Worked example with crystals of three elements: Young's modulus, maximum zone-centre phonon frequency without LO shift and mean nearest-neighbour distance

Below you will find 12 crystals of three elements. Their Young's modulus, maximum zone-centre phonon frequency without LO shift and mean nearest-neighbour distance were calculated with MACE-MPA-0, and MACE was the program used.

| crystal | Young's modulus (GPa) | max. phonon at Γ, no LO shift (cm⁻¹) | mean nearest-neighbour distance (Å) |
|---|---|---|---|
| Ti4Cu3Ir (P4/mmm) | 71 | 250.8 | 2.67 |
| Fe6CoNi (P4/mmm) | 228 | 267.3 | 2.48 |
| Ti3PdSi4 (Pc) | 103 | 384.3 | 2.46 |
| Nb2SbC (P6_3/mmc) | 207 | 499.8 | 2.41 |
| Ni2GeP (P-6m2) | 117 | 316.0 | 2.38 |
| VMnBe (Ama2) | 200 | 609.9 | 2.34 |
| Hf6CO (P312) | 163 | 450.6 | 2.24 |
| Hf5Ti3N8 (C2/m) | 345 | 554.7 | 2.21 |
| Si6SnC (R3m) | 76 | 518.2 | 2.15 |
| TaMoO4 (Cmmm) | 195 | 776.6 | 2.02 |
| ScTaO4 (Pnc2) | 184 | 824.9 | 1.96 |
| TiSiO4 (P-3m1) | 75 | 1086.3 | 1.70 |

- The highest maximum zone-centre phonon frequency without LO shift belongs to TiSiO4, at 1086.3 cm⁻¹. At the other end sits Ti4Cu3Ir, whose maximum zone-centre phonon frequency without LO shift of 250.8 cm⁻¹ is the lowest in the table.
- Next, compare maximum zone-centre phonon frequency without LO shift and mean nearest-neighbour distance. In this table, a higher maximum zone-centre phonon frequency without LO shift usually goes along with a smaller mean nearest-neighbour distance.
- Looking closely, VMnBe and Si6SnC do not fit the pattern. The maximum zone-centre phonon frequency without LO shift is 609.9 cm⁻¹ for VMnBe and 518.2 cm⁻¹ for Si6SnC, while the mean nearest-neighbour distance is 2.34 Å for VMnBe and 2.15 Å for Si6SnC, so the mean nearest-neighbour distance of VMnBe is larger.
- Here is another way to group the data. Taking only the 4 crystals that contain oxygen, the mean maximum zone-centre phonon frequency without LO shift is 784.6 cm⁻¹. All the others give 425.1 cm⁻¹.